Computed longitudinal speed of sound and density for a set of crystals of space group C2/m

Calculations with PET-OMat-S in UPET provide the longitudinal speed of sound and density of 18 crystals of space group C2/m, which are set out in the table below.

| crystal | longitudinal speed of sound (km/s) | density (g/cm³) |
|---|---|---|
| Ta4Co7Ni | 5.3 | 13.07 |
| HfTa2NbC4 | 6.6 | 12.23 |
| Co5Pd3 | 5.2 | 10.00 |
| CoNi2Ru | 5.8 | 9.91 |
| TiIn6W | 3.6 | 9.05 |
| VMo3N2 | 7.1 | 8.55 |
| Al3Cu3Ru4 | 5.7 | 8.49 |
| Pb6SeS5 | 3.3 | 7.44 |
| MnRhSb6 | 4.0 | 7.15 |
| NiWSi4 | 5.9 | 6.83 |
| Sn2Pb3Se2S3 | 3.4 | 6.75 |
| Ti3WO8 | 7.5 | 5.67 |
| Y6ScAlN8 | 7.4 | 5.48 |
| NaLiCo2O4 | 7.1 | 4.91 |
| ZnCuS2 | 4.4 | 4.70 |
| SrCaZn4P4 | 5.3 | 4.22 |
| K4NiPdAs4 | 3.0 | 3.65 |
| Al2NiS4 | 6.0 | 3.41 |

The highest longitudinal speed of sound in the table is found for Ti3WO8, namely 7.5 km/s, and the lowest for K4NiPdAs4, namely 3.0 km/s. The longitudinal speed of sound offers little guidance as to the density here, since the two show no clear connection across the table. The mean longitudinal speed of sound is 4.3 km/s among the 4 crystals that contain sulfur and 5.7 km/s among those that do not. Although the longitudinal speed of sound of Co5Pd3 (5.2 km/s) is almost identical to that of SrCaZn4P4 (5.3 km/s), the two differ markedly in density, with 10.00 g/cm³ against 4.22 g/cm³.